The table lists the lattice parameter c, mean nearest-neighbour distance, minimum direct gap and density of 6 crystals of space group Pmm2 that contain selenium, calculated with r2SCAN+D3(BJ) in VASP 6.6.1.

```
crystal      c (Å)  mean nearest-neighbour distance (Å)  minimum direct gap (eV)  density (g/cm³)
W2SeS3      5.5396                               2.4246                    1.424             8.07
WMo3Se2S6   5.5420                               2.4193                    1.409             6.13
W3MoTe2Se6  5.8106                               2.5610                    0.901             8.73
Zn4Te3Se    5.9449                               2.5400                    1.601             5.66
Mg4Te3Se    6.2632                               2.6751                    2.701             3.73
Cd4Te3Se    6.3921                               2.7372                    1.021             5.74
```

The calculations placed Cd4Te3Se at the top of the range in lattice parameter c, with 6.3921 Å, and W2SeS3 at the bottom, with 5.5396 Å. The mean nearest-neighbour distance tended to rise with the lattice parameter c.

The tendency did not hold for WMo3Se2S6 compared with W2SeS3: with a larger lattice parameter c (5.5420 Å against 5.5396 Å), WMo3Se2S6 had a smaller mean nearest-neighbour distance, 2.4193 Å against 2.4246 Å. The 3 crystals that contain tungsten had a mean lattice parameter c of 5.6307 Å, compared with 6.2001 Å for the others.